# Calculated Fermi velocity and density of states near the Fermi level for crystals that contain oxygen

The rows hold 12 crystals that contain oxygen. Their Fermi velocity and density of states near the Fermi level are calculated values, obtained with PBE+D3(BJ) in Quantum ESPRESSO 7.5. The mean atomic masses need no calculation. The formulas fix them.

```
crystal  structure  mean atomic mass (u)  mean Fermi velocity (×10⁵ m/s)  DOS within 0.2 eV of the Fermi level (states/eV per atom)
MgCuO2      P4/mmm                  30.0                           6.413                                                       0.18
Ca2O          R-3m                  32.1                           2.265                                                       0.39
CaCuO2      P4/mmm                  33.9                           6.570                                                       0.18
AlCuSeO        R3m                  46.4                           4.823                                                       0.24
InCuO2        P4mm                  52.6                           5.586                                                       0.30
GaInO2        P4mm                  54.1                           2.882                                                       0.43
AlAgSeO        R3m                  57.5                           8.026                                                       0.30
GaHgO2        P4mm                  75.6                           4.191                                                       0.37
CuBiO2        P4mm                  76.1                           5.267                                                       0.19
AuO2      fluorite                  76.3                           3.225                                                       0.84
InAgSeO       Pmm2                  79.4                           4.082                                                       0.23
HgBiO2        P4mm                 110.4                           1.562                                                       1.02
```

The highest Fermi velocity belongs to AlAgSeO (8.026 ×10⁵ m/s), and the lowest Fermi velocity to HgBiO2 (1.562 ×10⁵ m/s). Crystals with a higher density of states near the Fermi level tend to have a lower Fermi velocity.

AlAgSeO breaks the tendency. With 0.30 states/eV per atom, its density of states near the Fermi level is higher than the 0.19 states/eV per atom of CuBiO2. Its Fermi velocity of 8.026 ×10⁵ m/s is higher than the 5.267 ×10⁵ m/s of CuBiO2. Of the crystals, 5 contain copper. Their mean Fermi velocity is 5.732 ×10⁵ m/s, against 3.748 ×10⁵ m/s for the others.

A calculation like this says nothing about synthesis. Some of these crystals exist only on paper.